We calculated the density and volume per atom of 9 elemental crystals with revPBE, using ABACUS, and collect the results in the table below. Volumes calculated with revPBE usually exceed measured values by a small margin, and the densities are correspondingly slightly too low.

```
crystal       density (g/cm³)  volume per atom (Å³)
Ge (diamond)             4.95                  24.4
Ni (fcc)                 8.60                  11.3
Mo (bcc)                10.03                  15.9
Pb (fcc)                10.41                  33.1
Pd (fcc)                11.31                  15.6
Ta (bcc)                16.18                  18.6
Au (fcc)                17.93                  18.2
W (bcc)                 18.75                  16.3
Os (hcp)                22.03                  14.3
```

The highest density in the table belongs to Os (22.03 g/cm³) and the lowest density to Ge (4.95 g/cm³). Across the crystals listed, the volume per atom gives no reliable indication of the density. The density follows from the mean atomic mass divided by the volume per atom. With the mass in u and the volume in Å³, multiplying by 1.6605 gives the density in g/cm³.